Tabulated lattice parameter a and density for crystals of space group Fm-3m that contain oxygen

In the table that follows, 13 crystals of space group Fm-3m that contain oxygen are listed together with their lattice parameter a and density, as calculated with MACE-MPA-0 in MACE.

| crystal | a (Å) | density (g/cm³) |
|---|---|---|
| Sc6Ga2O | 8.77 | 4.18 |
| K2NbBiO6 | 8.32 | 5.49 |
| Sr2AlSbO6 | 7.87 | 5.73 |
| ScTaGe2O6 | 8.09 | 5.85 |
| ScTaSn2O6 | 8.17 | 6.81 |
| Ba2MgWO6 | 8.23 | 6.90 |
| TaFeSn2O6 | 8.06 | 7.24 |
| Ba2TaFeO6 | 8.21 | 7.28 |
| SrSn2PbO6 | 8.22 | 7.50 |
| TaSn2BiO6 | 8.56 | 7.67 |
| MgMoPb2O6 | 8.05 | 8.03 |
| ScTaPb2O6 | 8.21 | 8.82 |
| TaFePb2O6 | 8.10 | 9.32 |

Within this set of crystals, the density shows no evident dependence on the lattice parameter a. In the series ScTaGe2O6 8.09 Å, ScTaSn2O6 8.17 Å, ScTaPb2O6 8.21 Å, in which a single element is replaced by the next one down its group, the lattice parameter a rises at each step.